Table of calculated maximum zone-centre phonon frequency without LO shift and minimum optical phonon frequency: crystals that contain indium

The table lists the maximum zone-centre phonon frequency without LO shift and minimum optical phonon frequency of 13 crystals that contain indium, calculated with PET-OMat-S in UPET 0.3.1.

\begin{tabular}{lrr}
\hline
crystal & max. phonon at Γ, no LO shift (cm⁻¹) & min. optical phonon at Γ (cm⁻¹) \\
\hline
In2B2PN3 (P3m1) & 1201.22 & -219.70 \\
Li2AlInI6 (Fm-3m) & 215.73 & -159.90 \\
InGeBiTe4 (I-4m2) & 148.87 & -102.74 \\
InCuB2C2 (P-3m1) & 1025.89 & -97.10 \\
InNi3CuAg (P-6m2) & 240.60 & -80.70 \\
TiGa3In2Sb6 (Pmm2) & 243.22 & 29.81 \\
GaInNi4Sn2 (Pmmm) & 210.08 & 41.50 \\
In4As3P (Pmm2) & 287.88 & 49.63 \\
ScZrInC (P-6m2) & 493.69 & 51.49 \\
HfIn2GeO7 (Cm) & 918.50 & 77.43 \\
Al2GaInNi4 (Pmmm) & 339.44 & 87.06 \\
In2Ni3Cu2Ag (Pmm2) & 224.63 & 88.03 \\
In3Ni2 (P-3m1) & 208.91 & 102.34 \\
\hline
\end{tabular}

We find no clear link between the minimum optical phonon frequency and the maximum zone-centre phonon frequency without LO shift in this set. Among the 5 crystals that contain nickel, the mean maximum zone-centre phonon frequency without LO shift is 244.73 cm⁻¹, against 566.88 cm⁻¹ for all other entries. InGeBiTe4 marks the lower end of the maximum zone-centre phonon frequency without LO shift values with 148.87 cm⁻¹, and In2B2PN3 the upper end with 1201.22 cm⁻¹. Negative entries in the phonon table represent imaginary frequencies. Any such mode indicates that the structure, as given, is not stable.